**Results for Debye temperature, elastic constant C44 and effective electron mass of crystals that contain chlorine**

The Debye temperature, elastic constant C44 and effective electron mass of 7 crystals that contain chlorine have been calculated with GFN1-xTB, using tblite. The results are collected in the following table.

| crystal | elastic Debye temperature (K) | C44 (GPa) | electron mass (mₑ) |
|---|---|---|---|
| LiAg3Cl4 (P-43m) | 132.00 | 7 | 1.061 |
| Ag3AuCl4 (P-43m) | 117.03 | 7 | 0.795 |
| AgCl (rock salt) | 154.88 | 2 | 0.739 |
| Ag2ICl (R-3m) | 161.53 | 18 | 0.512 |
| CuCl (zinc blende) | 219.54 | 18 | 0.406 |
| CuCl (wurtzite) | 216.54 | 11 | 0.404 |
| Cu4Br3Cl (Pm-3m) | 250.53 | 19 | 0.249 |

Crystals with a higher Debye temperature tend to have a smaller effective electron mass. This tendency is not followed by LiAg3Cl4 and Ag3AuCl4. Although LiAg3Cl4 has the higher Debye temperature (132.00 K, compared with 117.03 K for Ag3AuCl4), its effective electron mass of 1.061 mₑ is larger than the 0.795 mₑ of Ag3AuCl4. The 3 crystals that contain copper have a mean Debye temperature of 228.87 K. For the others, the mean is 141.36 K.